This entry records calculated density, mean nearest-neighbour distance, minimum optical phonon frequency and maximum zone-centre phonon frequency without LO shift for 11 crystals of space group Cmc2_1. All values were obtained with PET-MAD-S 1.6 as implemented in UPET.

```
crystal,density (g/cm³),mean nearest-neighbour distance (Å),min. optical phonon at Γ (cm⁻¹),"max. phonon at Γ, no LO shift (cm⁻¹)"
PdPt2S3,9.254,2.320,38.79,444.86
GeSn3C2,6.436,2.271,59.39,597.02
CsLaCdN2,6.433,2.449,41.76,498.16
Ga3SbN2,6.357,2.097,73.37,583.89
Ga3AsN2,6.006,2.050,94.74,600.78
Ag2SnTe2Se,5.843,2.689,21.53,190.69
Ag2SnSeS2,5.160,2.465,17.90,346.93
SrZnF4,4.638,2.072,63.81,486.84
Rb2S3,2.902,2.571,45.08,460.42
CsAlH4,2.761,1.873,-344.13,1853.32
Li2S3,1.929,2.260,64.12,480.92
```

The mean nearest-neighbour distance ranges from 1.873 Å for CsAlH4 to 2.689 Å for Ag2SnTe2Se. Crystals with a larger mean nearest-neighbour distance tend to have a lower maximum zone-centre phonon frequency without LO shift. GeSn3C2 and SrZnF4 run against this tendency. GeSn3C2 has the larger mean nearest-neighbour distance of the two (2.271 Å against 2.072 Å), yet its maximum zone-centre phonon frequency without LO shift is higher (597.02 cm⁻¹ against 486.84 cm⁻¹).

Where a phonon frequency appears with a minus sign in the table, it represents an imaginary mode. The structure in question is therefore not stable in this arrangement.